Values of minimum direct gaps for a set of crystals with the wurtzite structure

Here are 10 crystals with the wurtzite structure with their minimum direct gaps, calculated with PBE0@PBE using GPAW. Before these calculations, I relaxed the structures with LDA. Only the mean atomic mass is not a result of the calculations, since it follows from the formula.

| crystal | minimum direct gap (eV) | mean atomic mass (u) |
|---|---|---|
| InP | 2.262 | 72.9 |
| SnC | 2.527 | 65.4 |
| GaP | 2.952 | 50.3 |
| ZnTe | 3.151 | 96.5 |
| ZnSe | 3.286 | 72.2 |
| ZnO | 3.378 | 40.7 |
| AlP | 3.945 | 29.0 |
| GaN | 4.066 | 41.9 |
| BP | 4.271 | 20.9 |
| ZnS | 4.359 | 48.7 |

The largest minimum direct gap belongs to ZnS (4.359 eV), while InP has the smallest (2.262 eV). There is a tendency for a higher mean atomic mass to come with a smaller minimum direct gap.

ZnS and AlP go the other way. The mean atomic mass is 48.7 u for ZnS and 29.0 u for AlP, so higher for ZnS, but the minimum direct gap of ZnS is larger, 4.359 eV against 3.945 eV. The same goes for ZnTe compared with SnC. Its mean atomic mass is higher, 96.5 u versus 65.4 u, but its minimum direct gap, at 3.151 eV, is larger than the 2.527 eV of SnC. With 72.9 u for InP and 72.2 u for ZnSe, the mean atomic mass is close, but the minimum direct gap comes out at 2.262 eV and 3.286 eV respectively.